**Formation energy, elastic constant C33, elastic constant C11 and elastic constant C44 of crystals of space group R3m that contain sulfur from calculation**

The table lists the formation energy, elastic constant C33, elastic constant C11 and elastic constant C44 of 8 crystals of space group R3m that contain sulfur, calculated with rev-vdW-DF2 in CP2K 2026.2.

```
crystal,formation energy (eV/atom),C33 (GPa),C11 (GPa),C44 (GPa)
HfSeS,-1.41,40.8,145.20,7.4
Ge4Se3S,-0.35,41.1,96.80,33.8
Ge4SeS3,-0.40,41.4,99.61,36.8
GeSnS2,-0.46,43.0,93.92,28.5
WSeS,-0.77,50.1,219.62,14.6
Sb2Te2S,-0.19,56.7,83.27,38.5
LiCSN,-0.42,66.8,18.22,2.8
ZnCd3Se3S,-0.65,82.2,78.19,14.0
```

WSeS has the highest elastic constant C11 in the table, and LiCSN has the lowest elastic constant C11. Where the elastic constant C11 is higher, the elastic constant C33 is usually lower. Compared with Ge4Se3S, WSeS has a higher elastic constant C11 (219.62 GPa against 96.80 GPa) but a higher elastic constant C33 (50.1 GPa against 41.1 GPa), contrary to the trend.